# Formation energy, density, band gap and mean nearest-neighbour distance across crystals that contain gallium

The table lists formation energy, density, band gap and mean nearest-neighbour distance for 7 crystals that contain gallium. We compute every value with PBE, running Quantum ESPRESSO.

| crystal | structure | formation energy (eV/atom) | density (g/cm³) | band gap (eV) | mean nearest-neighbour distance (Å) |
|---|---|---|---|---|---|
| AlGa | R-3m | 0.0384 | 4.61 | 0.00 | 2.88 |
| Ga2AsP | Pmc2_1 | -0.3715 | 4.58 | 0.82 | 2.41 |
| GaInAsP | Pmc2_1 | -0.2919 | 4.84 | 0.29 | 2.46 |
| La3Mg3GaTl2 | P-6 | -0.4158 | 6.42 | 0.00 | 3.08 |
| AlGa3InP5 | Imm2 | -0.4172 | 3.83 | 1.40 | 2.41 |
| YGa5N6 | P3m1 | -0.5356 | 5.65 | 1.54 | 1.99 |
| K4LiGaF8 | C2/m | -2.7795 | 2.87 | 4.71 | 2.17 |

Band gap and mean nearest-neighbour distance tend to pull in opposite directions here: a larger band gap usually comes with a smaller mean nearest-neighbour distance. K4LiGaF8 breaks this: its band gap is 4.71 eV against 1.54 eV for YGa5N6, so it has the larger band gap, yet its mean nearest-neighbour distance of 2.17 Å is larger than the 1.99 Å of YGa5N6.